**Crystals of space group R-3 that contain oxygen and their volume per atom, Poisson's ratio and elastic constant C12**

We tabulate the volume per atom, Poisson's ratio and elastic constant C12 for 9 crystals of space group R-3 that contain oxygen. Every entry was calculated. The method is MACE-MPA-0, and the program is MACE 0.3.16.

```
crystal    volume per atom (Å³)  Poisson's ratio  C12 (GPa)
Sr2LaRuO6                15.121            0.361         98
CaY2CrO6                 13.061            0.346        104
MgTiBi2O6                12.798            0.244         76
CdHgC2O6                 12.458            0.392         93
ZrCoO3                   12.079            0.337        145
MgZrO3                   12.077            0.288        117
AlRuBi2O6                12.063            0.318        126
LaScB2O6                 12.047            0.337        103
Li2NbBiO6                11.901            0.259         65
```

The elastic constant C12 ranges from 65 GPa to 145 GPa. The low end is Li2NbBiO6. The high end is ZrCoO3. Knowing the Poisson's ratio does not help to predict the elastic constant C12 for these crystals. Among the crystals here, 3 contain bismuth. For these, the elastic constant C12 averages 89 GPa. For all others it averages 110 GPa.